The following distance to the site's neighbours, change in volume per atom and substitution energy of 10 point defects in crystals that contain tellurium were calculated with VASP 6.6.1 at the rev-vdW-DF2 level.

```
crystal     crystal structure                      defect  mean distance to neighbours (Å)  change in volume (%)  substitution energy (eV)
GeSb2Te2S2                R3m  Sn-doped, cell of 28 atoms                             3.01                  1.49                     -0.33
GeSb4Te7                P-3m1  Bi-doped, cell of 48 atoms                             3.15                  0.34                     -0.22
CrSiTe3                   R-3  Al-doped, cell of 30 atoms                             2.57                 -1.68                     -0.10
NbWTe4                  P-6m2   P-doped, cell of 24 atoms                             2.42                 -1.62                      0.32
WMoTe2Se2                P3m1  Cl-doped, cell of 24 atoms                             2.52                 -0.59                      0.53
Mo4Te7Se                 P3m1  As-doped, cell of 36 atoms                             2.54                 -1.48                      0.58
Sb4Te5Se                  R3m  As-doped, cell of 40 atoms                             2.83                 -0.99                      0.70
WMo3Te6Se2              P-6m2   I-doped, cell of 36 atoms                             2.81                  0.97                      0.97
TiMoTe3Se                P3m1   P-doped, cell of 24 atoms                             2.40                 -1.58                      0.99
TiMoTe2S2               P-6m2   P-doped, cell of 24 atoms                             2.47                 -1.03                      1.12
```

The changes in volume per atom span -1.68 % (Al-doped CrSiTe3) to 1.49 % (Sn-doped GeSb2Te2S2). A larger change in volume per atom generally goes with a larger distance to the site's neighbours across these crystals. The tendency does not hold for P-doped TiMoTe2S2 and Al-doped CrSiTe3. With a larger change in volume per atom (-1.03 % against -1.68 %), P-doped TiMoTe2S2 still has a smaller distance to the site's neighbours (2.47 Å against 2.57 Å). For the 3 crystals that contain antimony, the mean change in volume per atom comes to 0.28 %, while the other crystals give -1.00 %.

The energies refer to neutral defects and to atoms taken from or returned to the pure elements.